For 7 crystals that contain copper we have calculated the minimum direct gap and mean nearest-neighbour distance with r2SCAN0, using VASP, and the results are collected in the following table. One column stands apart: the mean atomic mass is fixed by the formula and is not a result of the calculations.

| crystal | minimum direct gap (eV) | mean atomic mass (u) | mean nearest-neighbour distance (Å) |
|---|---|---|---|
| InCuSe2 (I-42d) | 1.762 | 84 | 2.4777 |
| Cu2HgSiSe4 (I-42m) | 1.897 | 84 | 2.3637 |
| ZnCu2GeSe2S2 (Fmm2) | 2.181 | 61 | 2.3001 |
| Cu2O (Pn-3m) | 2.982 | 48 | 1.8451 |
| AlCuTe2 (I-42d) | 3.186 | 86 | 2.5996 |
| Cu2S (Pn-3m) | 3.604 | 53 | 2.1370 |
| Cu2Se (Pn-3m) | 3.844 | 69 | 2.2524 |

The largest mean nearest-neighbour distance in the table belongs to AlCuTe2 (2.5996 Å), the smallest to Cu2O (1.8451 Å). The mean atomic mass tends to follow the mean nearest-neighbour distance. Crystals whose mean nearest-neighbour distance is larger mostly show a higher mean atomic mass, though not in every case.

The tendency does not hold for ZnCu2GeSe2S2 and Cu2Se. Here the crystal with the larger mean nearest-neighbour distance, ZnCu2GeSe2S2 (2.3001 Å against 2.2524 Å), has the lower mean atomic mass: 61 u against 69 u. Consider the series Cu2O 1.8451 Å, Cu2S 2.1370 Å, Cu2Se 2.2524 Å. One element is replaced by the next one down its group, and each time the mean nearest-neighbour distance increases.